For 11 crystals of space group P-31m that contain oxygen we computed the density and lattice parameter a at the PET-OMat-S level in UPET. The results are given in the following table. The mean atomic mass needs no calculation of this kind, since the formula fixes it.

| crystal | mean atomic mass (u) | density (g/cm³) | a (Å) |
|---|---|---|---|
| CdSb2O6 | 50.21 | 6.2 | 5.326 |
| Al2GaIn3Cu6O12 | 43.39 | 5.8 | 5.427 |
| CoAs2O6 | 33.86 | 5.4 | 4.860 |
| PtAs2O6 | 48.99 | 7.2 | 4.953 |
| Ag5Pb2O6 | 80.75 | 8.5 | 6.043 |
| HgAs2O6 | 49.60 | 6.8 | 4.958 |
| SrAs2O6 | 37.05 | 4.7 | 4.954 |
| BaMo2O6 | 47.25 | 4.9 | 5.371 |
| Al2MoO6 | 27.32 | 4.8 | 4.800 |
| SrBi2O6 | 66.84 | 6.6 | 5.658 |
| PbAs2O6 | 50.34 | 6.3 | 4.975 |

The highest density in the table belongs to Ag5Pb2O6 (8.5 g/cm³), and the lowest to SrAs2O6 (4.7 g/cm³). The mean atomic mass and the density mostly move together here. A crystal with a higher mean atomic mass usually also has a higher density.

One exception is PbAs2O6 compared with PtAs2O6: PbAs2O6 has the higher mean atomic mass of the two (50.34 u against 48.99 u), yet its density is lower (6.3 g/cm³ against 7.2 g/cm³). Why is PbAs2O6 less dense than PtAs2O6 when its atoms are heavier? Each atom in PbAs2O6 has 13.3 Å³ to itself, against 11.2 Å³ in PtAs2O6, and that larger volume wins out.